The table lists density, elastic constant C11 and lattice parameter a for 10 crystals with the bcc structure, calculated with optB86b-vdW in VASP.

```
crystal	density (g/cm³)	C11 (GPa)	a (Å)
W	19.3	544	3.16
Mo	10.2	477	3.15
Mn	8.6	322	2.77
Ta	16.8	280	3.30
Nb	8.6	258	3.30
Au	18.7	153	3.27
Ti	4.8	100	3.22
Ag	10.4	98	3.25
In	7.1	38	3.77
Na	1.0	9	4.18
```

In most cases, the elastic constant C11 decreases as the lattice parameter a increases. The trend does not hold for Ta and Ti. With 3.30 Å against 3.22 Å, the lattice parameter a of Ta is larger, while its elastic constant C11, 280 GPa against 100 GPa, is higher. Nb is a further exception: its lattice parameter a is larger than that of Ag (3.30 Å against 3.25 Å), yet its elastic constant C11 is higher (258 GPa against 98 GPa). W has the highest elastic constant C11 in the table, 544 GPa. The lowest elastic constant C11, 9 GPa, belongs to Na.